This page gathers shear modulus, Debye temperature and mean nearest-neighbour distance for 9 crystals that contain scandium. None of these numbers are measured. They come from PBEsol calculations run in VASP 6.6.1.

```
crystal            shear modulus (GPa)  elastic Debye temperature (K)  mean nearest-neighbour distance (Å)
Sc2CS (P3m1)                     19.54                          327.2                                2.195
LiScTeS (Pmm2)                   30.92                          328.0                                2.497
YScIn2N4 (Cm)                   104.63                          553.7                                2.283
Sc2GaIn3N6 (C2/m)               107.34                          572.5                                2.215
ScHf3N4 (Pm-3m)                 182.22                          579.7                                2.240
ScZrCo4Si4 (Cmmm)               106.69                          585.9                                2.350
ScAlO3 (Cm)                      76.15                          675.6                                1.866
Sc3GaN4 (C2/m)                  132.18                          767.5                                2.186
ScHfB4 (Pmmm)                   234.16                          849.5                                2.036
```

On the whole, a higher Debye temperature goes with a higher shear modulus in this table. Expect some exceptions. Compare ScAlO3 with Sc2GaIn3N6: ScAlO3 has a higher Debye temperature (675.6 K versus 572.5 K), and still its shear modulus of 76.15 GPa is lower than the 107.34 GPa of Sc2GaIn3N6. ScHfB4 comes out on top in Debye temperature, at 849.5 K, while Sc2CS sits at the bottom with 327.2 K.